## Band gaps of crystals of space group R3

The band gaps of 10 crystals of space group R3 were calculated with PBEsol in Quantum ESPRESSO, and the results are collected in the following table. Only the mean atomic mass does not stem from the calculations, since the formula already determines it.

```
crystal        band gap (eV)  mean atomic mass (u)
NbCr2AlTe6               0.0                  98.9
Fe3RuSn4                 0.0                  92.9
ScCr2CuSe6               0.0                  68.6
AlIn5N6                  0.3                  57.1
Co3NiSi3Ge               0.0                  49.0
LiTaNbAgO6               2.1                  48.5
K2Li2Ta3NbO12            2.8                  46.0
Ti2CdSnO6                1.4                  42.3
Sc2Ga3In3O12             2.5                  41.8
LiTi2InO6                3.4                  31.3
```

There is a general tendency for the band gap to be smaller in crystals whose mean atomic mass is higher, even if not every pair follows it. One exception is AlIn5N6 compared with Co3NiSi3Ge. Its mean atomic mass of 57.1 u exceeds the 49.0 u of Co3NiSi3Ge, while its band gap of 0.3 eV is larger than the 0.0 eV of Co3NiSi3Ge. Among the crystals, 5 contain oxygen. Their mean band gap is 2.4 eV, against 0.1 eV for the others.